Computed work function and density of states near the Fermi level of films that contain tungsten

The data cover 14 films that contain tungsten. Their work function and density of states near the Fermi level were computed in PySCF 2.15.1 at the PBE level. A prior relaxation with PBEsol provided the structures for these calculations.

```
crystal        crystal structure                    film  work function (eV)  DOS within 0.2 eV of the Fermi level (states/eV per atom)
WSiGe(001)                     –  8 Å, Ge at the surface               4.479                                                       0.56
HfW(110)               CsCl type                  11.6 Å               4.320                                                       1.37
WMo(010)                    Cmmm                  11.1 Å               4.750                                                       0.73
WMo2Si6(010)                Immm                   7.8 Å               4.566                                                       0.50
WSiAs(001)                     –  8 Å, As at the surface               4.806                                                       0.69
Nb2WMo2(0001)               R-3m                  13.8 Å               3.969                                                       0.76
NbW2Si6(001)                Fmmm                  13.7 Å               4.536                                                       0.46
NbW(010)                    Cmmm                   9.0 Å               4.592                                                       0.84
WP(001)                     Pnma                   6.2 Å               4.981                                                       0.78
W2Mo9(111)                     –  10 Å, W at the surface               4.244                                                       0.68
WMo5(100)                   P2/m                   5.4 Å               3.478                                                       1.20
WSi2(001)                 I4/mmm                   7.8 Å               4.545                                                       0.61
WMoSi4(100)                 C2/m                   3.9 Å               4.562                                                       1.09
WN(11-20)                WC type                   8.5 Å               4.513                                                       0.52
```

Among these crystals, the density of states near the Fermi level is highest for HfW(110) (1.37 states/eV per atom). It is lowest for NbW2Si6(001) (0.46 states/eV per atom). Knowing the density of states near the Fermi level of a crystal here gives no clear hint about its work function.